# Calculated band gaps of crystals of four elements

The table below lists the band gaps of 16 crystals of four elements, as calculated with LDA+SOC in GPAW. The crystal structures used here had previously been relaxed with r2SCAN. The mean atomic mass in the table is not a calculated result but follows from the chemical formula.

```
crystal      structure  band gap (eV)  mean atomic mass (u)
In12CuAg2Au       Pmm2           0.00                   116
Ga2In2Te3Se       Fmm2           0.17                   104
ZnGaCuIr         I-4m2           0.00                    98
GaIn2SbAs2       I-4m2           0.00                    95
TaW2Si4Ge2          Cm           0.00                    90
WMoAs2P2            Cm           0.00                    82
Ga4Sb2AsP        P-42m           0.00                    79
Ge3TeSeS          P3m1           0.27                    76
AlGa5As4P2        Pmm2           0.85                    61
Al2InAs2P         Imm2           1.07                    58
Al2CuAuS4          I-4           1.12                    55
Ti2TaVSi4         Pmmm           0.00                    55
Mg2InAgS4        I-42m           1.50                    50
Na6B2Se5S           P1           1.97                    42
Na3BSe2S            Cc           2.07                    39
Al3BAsP3          Pmm2           0.68                    32
```

An inverse relation between mean atomic mass and band gap is observed: a higher mean atomic mass mostly goes with a smaller band gap. A counterexample is Ga2In2Te3Se, whose mean atomic mass (104 u) is higher than that of WMoAs2P2 (82 u) but whose band gap (0.17 eV) is larger than the value for WMoAs2P2 (0.00 eV). The 3 crystals that contain boron have a mean band gap of 1.57 eV, against 0.38 eV for the rest.